The following table contains the band gaps of 10 crystals of space group Pnma. These values were obtained by calculation with HSEsol, run in VASP. Before these calculations, the structures had been relaxed using PBE. The column of mean atomic mass followed from the formula alone and was not part of the calculated results.

```
crystal	band gap (eV)	mean atomic mass (u)
GdScO3	6.0	50.0
TiSO5	3.6	22.8
CsPbI3	3.2	144.2
Na2O	3.1	20.7
ZnTeO4	2.7	42.8
BiSeI	2.2	138.3
Sr2Si	0.8	67.8
AgTe	0.8	117.7
MgCuP	0.6	39.6
HfPtSi	0.0	133.9
```

The largest band gap in the table was that of GdScO3 (6.0 eV), and the smallest was that of HfPtSi (0.0 eV). The values did not reveal any clear connection between the band gap and the mean atomic mass. A mean band gap of 3.9 eV was found for the 4 crystals that contain oxygen, against 1.3 eV for the rest.